The table below collects the minimum direct gaps for 11 crystals of space group C222, computed with PBEsol in VASP. Mean atomic mass is different: there is no calculation behind it, just the chemical formula.

| crystal | minimum direct gap (eV) | mean atomic mass (u) |
|---|---|---|
| Ga2InP3 | 1.123 | 58 |
| Zr3TiO8 | 2.954 | 37 |
| Cr2MoSi6 | 0.432 | 41 |
| Hf2SnO6 | 3.719 | 64 |
| Ga2InN3 | 0.707 | 49 |
| In6AsP5 | 0.407 | 77 |
| Hf2TiO6 | 4.410 | 56 |
| Al3AsP2 | 1.361 | 36 |
| MgZn5O6 | 1.005 | 37 |
| Zn3Te2S | 1.034 | 81 |
| Ge2CO6 | 3.469 | 28 |

As for mean atomic mass and minimum direct gap, I can't see a clear link between them in these numbers. On average, the 5 crystals that contain oxygen come to a minimum direct gap of 3.111 eV, while the remaining crystals average 0.844 eV. If we look down the minimum direct gap column, Hf2TiO6 has the largest minimum direct gap, 4.410 eV, while In6AsP5 has the smallest minimum direct gap, 0.407 eV.